Calculated band gaps of crystals of space group Fmm2 that contain sulfur

Using GPAW with HSE06@PBE, I obtained band gaps for 7 crystals of space group Fmm2 that contain sulfur. These are listed in the table. I took the crystal structures from a previous relaxation with PBEsol. The column with the mean atomic mass comes from the formulas, not from the calculations.

| crystal | band gap (eV) | mean atomic mass (u) |
|---|---|---|
| Cs2Pt3Se2S2 | 2.41 | 119.2 |
| NbTl3Se2S2 | 2.39 | 116.0 |
| CsRbPt3S4 | 2.58 | 103.5 |
| Mg2Hg2SeS3 | 1.88 | 78.1 |
| Zn2Cd2Se3S | 1.84 | 78.1 |
| Ag2GePbS4 | 1.74 | 78.0 |
| Zn2Cd2SeS3 | 2.23 | 66.3 |

The largest band gap in the table belongs to CsRbPt3S4 (2.58 eV), the smallest to Ag2GePbS4 (1.74 eV). On the whole, a higher mean atomic mass goes with a larger band gap in this table. Zn2Cd2Se3S and Zn2Cd2SeS3 are an exception. Zn2Cd2Se3S has the higher mean atomic mass (78.1 u against 66.3 u). Yet its band gap is smaller, at 1.84 eV against 2.23 eV.